Calculations with PBE+D3(BJ) in GPAW provided the defect formation energy and gap between filled and empty levels of the 10 point defects in crystals that contain selenium collected in the following table.

| crystal | crystal structure | defect | defect formation energy (eV) | gap between filled and empty levels (eV) |
|---|---|---|---|---|
| Ga4TeSe3 | P3m1 | Se vacancy (site 3 of 3), cell of 31 atoms | 3.1 | 0.2 |
| BiSb3Te5Se | R3m | Te vacancy (site 4 of 5), cell of 29 atoms | 1.7 | 0.2 |
| PtSnSe2S2 | P3m1 | Se-on-Pt antisite, cell of 24 atoms | 1.6 | 0.1 |
| WMoSeS3 | P3m1 | Mo vacancy (next to 3 S and 3 Se), cell of 35 atoms | 5.8 | 0.0 |
| W2SeS3 | P-6m2 | W vacancy (site 2 of 3), cell of 35 atoms | 5.3 | 0.0 |
| Mo2Se3S | P3m1 | Li interstitial, cell of 25 atoms | -0.7 | 0.0 |
| WMoTeSe3 | P3m1 | Te-on-W antisite, cell of 24 atoms | 4.7 | 0.0 |
| AlPSe2S2 | P-4 | Al-on-P antisite, cell of 24 atoms | 0.3 | 0.0 |
| ZrSe2 | CdI2 type | H interstitial, cell of 28 atoms | 0.9 | 0.0 |
| W4Se3S5 | P3m1 | Se-on-W antisite (site 3 of 4), cell of 36 atoms | 5.1 | 0.0 |

The defect formation energy ranges from -0.7 eV for the Li interstitial in Mo2Se3S to 5.8 eV for the Mo vacancy in WMoSeS3. No evident connection between the defect formation energy and the gap between filled and empty levels can be discerned in these data. All defects considered are neutral, with energies given relative to the pure elements as the source and sink of atoms.